Here we collect calculated values of the mean nearest-neighbour distance, shear modulus and Debye temperature for 18 crystals that contain sulfur. Every value comes from PBE calculations run in GPAW.

| crystal | structure | mean nearest-neighbour distance (Å) | shear modulus (GPa) | elastic Debye temperature (K) |
|---|---|---|---|---|
| Li3NbS4 | P-43m | 2.3787 | 6.74 | 212 |
| NaLi2Ga3Se3S3 | P31m | 2.5942 | 21.88 | 285 |
| Zn2SO | P-4m2 | 2.1230 | 35.41 | 366 |
| Li2TiCu2S4 | Cm | 2.3288 | 22.73 | 338 |
| CuS | zinc blende | 2.2660 | 17.04 | 253 |
| Cd2SeS | P3m1 | 2.5926 | 16.04 | 198 |
| NaLi4Ag3S4 | P-43m | 2.6112 | 17.22 | 270 |
| InS | Pnnm | 2.5391 | 15.65 | 202 |
| GaInTeS | Pm | 2.5522 | 10.59 | 161 |
| MnS | R-3m | 2.5656 | 41.21 | 401 |
| Ge2Se3S | C2 | 2.3323 | 11.18 | 180 |
| NaLiS | half-Heusler | 2.6889 | 12.81 | 336 |
| Ge3TeSeS | Cm | 2.6164 | 20.18 | 225 |
| Ge3TeS2 | P-3m1 | 2.7777 | 44.57 | 345 |
| NaAgS | Pnma | 2.5808 | 9.45 | 183 |
| Zn2CdSe2S | I-4m2 | 2.4683 | 23.21 | 249 |
| Sr2SeS | P4/mmm | 3.0930 | 29.50 | 289 |
| BaS | rock salt | 3.2217 | 24.80 | 249 |

For the shear modulus, the extremes are Ge3TeS2 (44.57 GPa) and Li3NbS4 (6.74 GPa), the former being the highest and the latter the lowest. There is a tendency, rather than a strict rule, for a higher Debye temperature to accompany a higher shear modulus. The trend does not hold for NaLiS and Zn2CdSe2S. Although the Debye temperature of NaLiS is higher (336 K against 249 K), its shear modulus of 12.81 GPa is lower than the 23.21 GPa of Zn2CdSe2S. The tendency fails too for Li3NbS4 relative to Ge2Se3S. The Debye temperature of Li3NbS4 is higher (212 K and 180 K respectively), but its shear modulus is lower (6.74 GPa and 11.18 GPa respectively).